Results for crystals of space group P4mm, shear modulus and volume per atom

This table covers 17 crystals of space group P4mm. For each, the shear modulus and volume per atom were computed with MACE-MPA-0. MACE was used.

\begin{tabular}{lrr}
\hline
crystal & shear modulus (GPa) & volume per atom (Å³) \\
\hline
Rb3K3Ag2O2 & 10.33 & 32.86 \\
Th2BiIO2 & 36.29 & 22.52 \\
BaSrCuTeO2 & 31.76 & 21.16 \\
La2AlPt4Si2Ge & 33.42 & 19.23 \\
Ag3Ir3Sb2 & 28.77 & 17.74 \\
LiTi2Ag & 26.52 & 17.24 \\
ScZr3Al12 & 75.26 & 17.21 \\
TiCdNiCu & 40.06 & 15.07 \\
Al3Ni2Au3 & 33.24 & 15.02 \\
MnFePdPt & 71.50 & 14.73 \\
CoPdRu2Si8 & 35.69 & 14.72 \\
MnNi3Pt3Ru & 97.31 & 13.59 \\
MnFeCoPd & 52.51 & 13.19 \\
Fe2NiPt & 89.89 & 12.91 \\
Fe3CoPt & 82.03 & 12.69 \\
TiNbCo9W & 118.15 & 11.89 \\
FeCo2Ni3 & 91.75 & 11.12 \\
\hline
\end{tabular}

At the top of the range in shear modulus stands TiNbCo9W, with 118.15 GPa. At the bottom stands Rb3K3Ag2O2, with 10.33 GPa. Crystals with a larger volume per atom mostly have a lower shear modulus. This is a tendency, not a strict rule. Th2BiIO2 is an exception. Its volume per atom is larger than that of LiTi2Ag (22.52 Å³ against 17.24 Å³). Yet its shear modulus, 36.29 GPa, is higher than that of LiTi2Ag, 26.52 GPa. LiTi2Ag and ScZr3Al12 have nearly the same volume per atom: 17.24 Å³ and 17.21 Å³. Their shear modulus differs clearly, 26.52 GPa against 75.26 GPa. The crystals that contain silver number 3. A mean shear modulus of 21.87 GPa is found for them, against 63.49 GPa for the rest.